# Results for crystals that contain titanium: minimum direct gaps

We calculated minimum direct gaps for 8 crystals that contain titanium. The runs used LDA+U in SIESTA. Results are in the table. The input structures had already been relaxed using PBEsol. Unlike the other columns, mean atomic mass is not a calculated value. It is set by the formula.

<table>
<tr><th>crystal</th><th>mean atomic mass (u)</th><th>minimum direct gap (eV)</th></tr>
<tr><td>MgTiO3 (R-3)</td><td>24</td><td>3.922</td></tr>
<tr><td>Ti2AlAuO6 (Pmm2)</td><td>42</td><td>1.460</td></tr>
<tr><td>BaSrTi2O6 (Fm-3m)</td><td>42</td><td>2.044</td></tr>
<tr><td>ZrTiO4 (I-4m2)</td><td>34</td><td>2.817</td></tr>
<tr><td>TiO2 (P3_121)</td><td>27</td><td>3.890</td></tr>
<tr><td>TiGeO4 (Cmmm)</td><td>31</td><td>1.419</td></tr>
<tr><td>Sr2TiPbO6 (P4/mmm)</td><td>53</td><td>1.620</td></tr>
<tr><td>TiSiO4 (Cmmm)</td><td>23</td><td>1.311</td></tr>
</table>

The minimum direct gap of MgTiO3 is the largest in the set (3.922 eV). The minimum direct gap of TiSiO4 is the smallest (1.311 eV). There is no clear trend between the minimum direct gap and the mean atomic mass here.